Table of density and volume per atom for crystals of space group P-4m2

The density and volume per atom of 10 crystals of space group P-4m2 were calculated with PBE in VASP 6.6.1 and are tabulated below.

```
crystal   density (g/cm³)  volume per atom (Å³)
Si                   1.71                  27.3
Be2H3Br              3.01                   9.3
TiMnS2               3.39                  20.4
Zn4Se3S              4.84                  22.8
MgZn2O3              4.90                  11.5
ZnCd2Se3             5.06                  28.8
Nb2SiO3              5.81                  12.5
CdSb2C               6.11                  25.0
Hf2TaO3             12.35                  13.1
Pt2C                16.45                  13.5
```

Among these crystals the volume per atom is largest for ZnCd2Se3 (28.8 Å³) and smallest for Be2H3Br (9.3 Å³). No consistent connection between volume per atom and density appears in the table.

Density is the mean atomic mass divided by the volume per atom. For masses in u and volumes in Å³, the quotient times 1.6605 is the density in g/cm³. For the 3 crystals that contain oxygen, the mean volume per atom is 12.4 Å³, against 21.0 Å³ for the others.